Below are 17 crystals of space group P2_1/m. Their transverse speed of sound, maximum zone-centre phonon frequency without LO shift and density come from MACE-MPA-0 calculations run in MACE.

| crystal | transverse speed of sound (km/s) | max. phonon at Γ, no LO shift (cm⁻¹) | density (g/cm³) |
|---|---|---|---|
| AgMo | 2.2 | 166.29 | 10.0 |
| Cu2PdSn | 1.8 | 189.52 | 9.7 |
| NiCuAgSn | 1.7 | 192.42 | 9.3 |
| Co2PdPt | 2.6 | 227.64 | 12.9 |
| Co2NiPd | 2.9 | 261.90 | 9.6 |
| SiSn2Pb | 1.2 | 264.66 | 5.9 |
| ZrHfPdP | 2.3 | 283.38 | 9.6 |
| ZrHfCoP | 2.7 | 297.28 | 9.2 |
| Pd2SiGe | 2.4 | 300.41 | 8.4 |
| ZrHfCuP | 3.0 | 313.95 | 9.1 |
| Pt2SiGe | 2.1 | 351.88 | 12.8 |
| NiPdSi2 | 3.1 | 352.25 | 6.9 |
| ZrTiSi2 | 4.3 | 375.65 | 5.0 |
| VCo2NiSi2 | 3.3 | 388.44 | 6.8 |
| HfMoS3 | 2.8 | 421.49 | 6.8 |
| TiTaSi2 | 3.5 | 433.42 | 7.9 |
| TiVO4 | 3.0 | 945.17 | 2.7 |

Of the crystals in the table, ZrTiSi2 has the highest transverse speed of sound, 4.3 km/s, and SiSn2Pb the lowest, 1.2 km/s. The transverse speed of sound and the maximum zone-centre phonon frequency without LO shift tend to go together. A higher transverse speed of sound usually comes with a higher maximum zone-centre phonon frequency without LO shift. Compare Co2NiPd and Pt2SiGe: the transverse speed of sound is 2.9 km/s for Co2NiPd and 2.1 km/s for Pt2SiGe, while the maximum zone-centre phonon frequency without LO shift is 261.90 cm⁻¹ and 351.88 cm⁻¹. So here the higher transverse speed of sound goes with the lower maximum zone-centre phonon frequency without LO shift. The same holds for AgMo against SiSn2Pb. With 2.2 km/s, the transverse speed of sound of AgMo is higher than that of SiSn2Pb (1.2 km/s), and still the maximum zone-centre phonon frequency without LO shift of AgMo, 166.29 cm⁻¹, is lower than that of SiSn2Pb, 264.66 cm⁻¹. Taking only the 3 crystals that contain tin, the mean transverse speed of sound comes to 1.6 km/s, against 2.9 km/s for the remaining ones.